# Crystals of space group P-6m2: elastic constant C11, elastic constant C44 and elastic constant C12

Listed below are 13 crystals of space group P-6m2 together with their elastic constant C11, elastic constant C44 and elastic constant C12, each obtained from a SevenNet-l3i5 calculation in SevenNet 0.13.0.

\begin{tabular}{lrrr}
\hline
crystal & C11 (GPa) & C44 (GPa) & C12 (GPa) \\
\hline
Ta2Nb3N5 & 556.11 & 179.67 & 248.8 \\
TiNbCo6 & 280.79 & 49.26 & 184.0 \\
HfVN2 & 415.53 & 102.16 & 181.7 \\
Sc2Co2N3Cl3 & 215.26 & 7.26 & 169.9 \\
Ni5CuRu & 292.69 & 46.75 & 167.1 \\
Pd4GePb & 165.82 & 12.35 & 156.0 \\
Al3Cu3Ru2 & 175.88 & 6.40 & 126.7 \\
Na2TaZnO4 & 138.68 & 21.10 & 126.6 \\
Na2NbZnO4 & 134.94 & 24.16 & 122.6 \\
Al2CuHgO4 & 271.49 & 15.13 & 109.0 \\
Na2VZnO4 & 109.50 & 30.98 & 101.9 \\
La2HS2F & 158.08 & 33.38 & 86.8 \\
Sr2Cd5Cu5 & 67.35 & 18.64 & 37.7 \\
\hline
\end{tabular}

The highest elastic constant C12 in the table belongs to Ta2Nb3N5 (248.8 GPa). The lowest elastic constant C12 belongs to Sr2Cd5Cu5 (37.7 GPa). Taken as a whole, the table suggests that a higher elastic constant C12 usually accompanies a higher elastic constant C11. One departure from the trend involves Al2CuHgO4 and Pd4GePb. The elastic constant C11 is 271.49 GPa for Al2CuHgO4 and 165.82 GPa for Pd4GePb, whereas the elastic constant C12 is 109.0 GPa and 156.0 GPa respectively, so the elastic constant C12 of Al2CuHgO4 is lower despite its higher elastic constant C11. Another exception is found in La2HS2F and Na2NbZnO4. Although La2HS2F has the higher elastic constant C11, at 158.08 GPa compared with 134.94 GPa, its elastic constant C12 is lower, being 86.8 GPa against 122.6 GPa for Na2NbZnO4. In the series Na2VZnO4 101.9 GPa, Na2NbZnO4 122.6 GPa, Na2TaZnO4 126.6 GPa, where one element is swapped for the next one down its group, every step brings a rise in the elastic constant C12. Among the crystals that contain nitrogen, 3 in all, the mean elastic constant C12 comes to 200.1 GPa, whereas the other entries give a mean of 121.8 GPa.